Formation energy and mean nearest-neighbour distance of crystals of space group I-4m2 that contain tin

We calculate the formation energy and mean nearest-neighbour distance of 10 crystals of space group I-4m2 that contain tin with PBEsol, using GPAW, and collect the results in the table below.

| crystal | formation energy (eV/atom) | mean nearest-neighbour distance (Å) |
|---|---|---|
| GeSn3C2 | 0.704 | 2.2864 |
| In2SnTe4 | -0.173 | 2.9390 |
| Ge5Sn | 0.030 | 2.5053 |
| CsRbSnI2Br4 | -1.301 | 2.9581 |
| Ge2SnPb2C | 0.692 | 2.5035 |
| SnBiSbS4 | -0.292 | 2.7538 |
| Zr2Ge2SnC | 0.026 | 2.3910 |
| SiGe4Sn | 0.049 | 2.4804 |
| TiSnSe4 | -0.506 | 2.5451 |
| Si4SnC5 | 0.019 | 1.9257 |

The highest formation energy belongs to GeSn3C2, with 0.704 eV/atom. At the other end, the formation energy of CsRbSnI2Br4 is lowest, with -1.301 eV/atom. In most cases, the crystal with the larger mean nearest-neighbour distance has the lower formation energy. The tendency does not hold for Ge2SnPb2C and Si4SnC5. With a mean nearest-neighbour distance of 2.5035 Å, Ge2SnPb2C exceeds Si4SnC5 (1.9257 Å) in this respect, but its formation energy of 0.692 eV/atom is higher than that of Si4SnC5, which is 0.019 eV/atom. Although the mean nearest-neighbour distance of In2SnTe4 (2.9390 Å) is close to that of CsRbSnI2Br4 (2.9581 Å), the two differ clearly in formation energy, with -0.173 eV/atom and -1.301 eV/atom. The mean formation energy is 0.300 eV/atom among the 5 crystals that contain germanium and -0.451 eV/atom among the others.